We calculated the density, density of states near the Fermi level and mean nearest-neighbour distance of 9 crystals of space group Pm-3 with AM05, using VASP, and collected the results in the table below. Unlike the other columns, the mean atomic mass needs no calculation. The formula gives it.

```
crystal,mean atomic mass (u),density (g/cm³),DOS within 0.2 eV of the Fermi level (states/eV per atom),mean nearest-neighbour distance (Å)
RhIrW6,175,19.29,0.99,2.5405
Ta6RhIr,173,17.24,0.46,2.6260
Nb6GaPb,104,9.69,1.50,2.6272
Nb6GaSn,93,8.78,1.55,2.6353
Nb6AlGa,82,7.97,1.48,2.6284
V6OsGe,71,8.99,0.82,2.4063
V6RuGe,60,7.63,0.87,2.4018
V6FeGe,54,7.19,0.92,2.3369
V6SiGe,51,6.59,1.40,2.3577
```

The range of mean nearest-neighbour distance runs from 2.3369 Å for V6FeGe up to 2.6353 Å for Nb6GaSn. Crystals with a higher mean atomic mass tend to have a larger mean nearest-neighbour distance as well. The tendency does not hold for RhIrW6 and Nb6GaSn. With 175 u, RhIrW6 has a higher mean atomic mass than Nb6GaSn (93 u), while its mean nearest-neighbour distance, 2.5405 Å, is smaller than that of Nb6GaSn (2.6353 Å).